Crystals that contain selenium and their band gaps

We calculate the band gaps of 12 crystals that contain selenium with WC in GPAW, and the following table reports the results. A relaxation with HSE06 precedes these calculations and fixes the crystal structures. The mean atomic mass does not come from the calculations. It follows directly from the formula. The calculations say nothing about whether all of these crystals can be made. Some of them are purely hypothetical.

| crystal | mean atomic mass (u) | band gap (eV) |
|---|---|---|
| Pb8Te3SeS4 (Pm) | 140.5 | 0.38 |
| SnPbTeSe (Pc) | 133.1 | 0.44 |
| SnPbSe2 (R3m) | 121.0 | 0.55 |
| Cd4Te3Se (Cm) | 113.9 | 0.33 |
| Ga4Te5Se (P1) | 99.6 | 0.81 |
| CdSe (zinc blende) | 95.7 | 0.42 |
| Al2CuAuSe4 (I-4) | 78.8 | 0.52 |
| Cd4SeS3 (Cm) | 78.1 | 0.77 |
| Ga2Se3 (Cc) | 75.3 | 1.04 |
| ZrSiSe4 (I4_1/amd) | 72.5 | 0.66 |
| Mg2ZnCdSe4 (I-42m) | 67.8 | 1.47 |
| MgSe (P4_2/mnm) | 51.6 | 2.39 |

Among these crystals, MgSe has the largest band gap, 2.39 eV, and Cd4Te3Se the smallest, 0.33 eV. As a rule, though not without exception, the crystals with the higher mean atomic mass show the smaller band gap.

Compare SnPbSe2 with CdSe. The mean atomic mass of SnPbSe2 is higher (121.0 u against 95.7 u), while its band gap is larger (0.55 eV against 0.42 eV). A comparison of SnPbTeSe with Cd4Te3Se gives one more exception. The mean atomic mass is higher for SnPbTeSe (133.1 u) than for Cd4Te3Se (113.9 u), but the band gap is larger for SnPbTeSe (0.44 eV) than for Cd4Te3Se (0.33 eV).